## Results for crystals of space group Imm2 that contain nitrogen: mean nearest-neighbour distances

The table lists the mean nearest-neighbour distances of 17 crystals of space group Imm2 that contain nitrogen, as calculated with PET-OMAD-S in UPET. The mean atomic mass follows from the chemical formula alone and is not a result of the calculations.

| crystal | mean atomic mass (u) | mean nearest-neighbour distance (Å) |
|---|---|---|
| B3P2N | 18 | 1.71 |
| Al3PN2 | 23 | 1.98 |
| Ti5Mo2C3N4 | 37 | 2.10 |
| AlGaInN3 | 42 | 1.97 |
| Ti2VMoN2 | 45 | 1.98 |
| LuScAlN3 | 48 | 2.13 |
| Ga2InN3 | 49 | 1.98 |
| Nb2CN | 53 | 2.19 |
| Ti2RuMoN2 | 53 | 2.06 |
| Hf2Ti3SiCN3 | 58 | 2.14 |
| GaIn4N5 | 60 | 2.08 |
| TiMo3CN | 60 | 2.05 |
| ZrHf2Ti2N5 | 61 | 2.17 |
| Zr2HfCN2 | 67 | 2.27 |
| Hf2TiCN2 | 74 | 2.20 |
| Hf4NbC3N2 | 87 | 2.24 |
| Ta4NbWC2N4 | 90 | 2.08 |

- The mean nearest-neighbour distance ranges from 1.71 Å for B3P2N to 2.27 Å for Zr2HfCN2.
- Crystals with a higher mean atomic mass tend to have a larger mean nearest-neighbour distance as well.
- The tendency does not hold for every pair. For Ta4NbWC2N4, the mean atomic mass is higher than for Nb2CN (90 u and 53 u), but the mean nearest-neighbour distance is smaller (2.08 Å and 2.19 Å).